The table lists the minimum optical phonon frequency, Debye temperature, mean nearest-neighbour distance and maximum zone-centre phonon frequency without LO shift of 15 crystals of space group Cmmm, calculated with PET-OMat-S in UPET.

| crystal | min. optical phonon at Γ (cm⁻¹) | elastic Debye temperature (K) | mean nearest-neighbour distance (Å) | max. phonon at Γ, no LO shift (cm⁻¹) |
|---|---|---|---|---|
| ZrHfTi2N4 | 46 | 619.3 | 2.21 | 625.2 |
| Re3MoO12 | 32 | 611.6 | 1.89 | 880.8 |
| TiW2MoSi8 | 102 | 608.3 | 2.62 | 417.1 |
| Y3HfN4 | 104 | 577.0 | 2.35 | 574.4 |
| Ti3NbCo12 | 133 | 485.5 | 2.52 | 278.7 |
| Ta2VO6 | 38 | 475.2 | 1.98 | 809.5 |
| CdCo6Cu2Si3 | 119 | 472.2 | 2.39 | 404.3 |
| MnFe2Co | 99 | 457.2 | 2.44 | 295.2 |
| Hf3MoN4 | -84 | 451.6 | 2.23 | 543.9 |
| Fe2Ni9Pt | 89 | 438.8 | 2.48 | 270.9 |
| CoNiF4 | 73 | 436.9 | 2.03 | 495.9 |
| AlNiCu2 | 90 | 347.9 | 2.55 | 316.2 |
| MgSc2V2Cd | 80 | 346.9 | 2.81 | 262.9 |
| NiCu2Pt | 83 | 317.1 | 2.60 | 260.0 |
| MnPt7 | 72 | 235.7 | 2.75 | 201.0 |

Crystals with a higher Debye temperature generally have a higher maximum zone-centre phonon frequency without LO shift as well. Contrary to this tendency, the maximum zone-centre phonon frequency without LO shift of Ti3NbCo12 (278.7 cm⁻¹) is lower than that of CoNiF4 (495.9 cm⁻¹), even though the Debye temperature of Ti3NbCo12 (485.5 K) is higher than that of CoNiF4 (436.9 K).

The tendency is also not followed by TiW2MoSi8 relative to Ta2VO6: with a higher Debye temperature (608.3 K as opposed to 475.2 K), TiW2MoSi8 has a lower maximum zone-centre phonon frequency without LO shift (417.1 cm⁻¹ as opposed to 809.5 cm⁻¹). Re3MoO12 and TiW2MoSi8 differ little in Debye temperature, 611.6 K compared with 608.3 K, but considerably in maximum zone-centre phonon frequency without LO shift, 880.8 cm⁻¹ compared with 417.1 cm⁻¹. The phonon frequencies in the table include negative values, which stand for imaginary frequencies. The structure is accordingly not stable in this form.